### Point defects in crystals that contain silicon, calculated maximum atomic spin moment and maximum gap near the Fermi level

Using CP2K 2026.2 with LDA, we computed the maximum atomic spin moment and maximum gap near the Fermi level of 8 point defects in crystals that contain silicon. The table gives the values. Before these calculations, all structures had already been relaxed with r2SCAN.

| crystal | crystal structure | defect | max. spin moment of an atom (μB) | max. gap near the Fermi level (eV) |
|---|---|---|---|---|
| TiSiC2 | R3m | N-doped, cell of 48 atoms | 0.157 | 0.377 |
| MgSiN2 | Pna2_1 | Mn-doped, cell of 32 atoms | 4.615 | 2.123 |
| Zn3SiGe2N6 | C2/m | Zn vacancy (site 2 of 2), cell of 35 atoms | 0.000 | 1.453 |
| SiC | R3m | 14.3% Bi | 0.707 | 0.649 |
| Ge2SiN4 | I-42d | In-doped, cell of 28 atoms | 0.126 | 2.114 |
| Si2SnN4 | Pm | Sb-doped, cell of 28 atoms | 0.411 | 0.755 |
| MgGa2SiN4 | I-42m | Cd-doped, cell of 40 atoms | 0.163 | 2.478 |
| Si2Ge3SnN8 | Pm | Ge vacancy (site 3 of 3), cell of 27 atoms | 1.045 | 1.544 |

The largest maximum atomic spin moment in the table was found for Mn-doped MgSiN2, at 4.615 μB. The smallest maximum atomic spin moment was that of the Zn vacancy in Zn3SiGe2N6, at 0.000 μB. The maximum gap near the Fermi level did not follow the maximum atomic spin moment in any clear way here.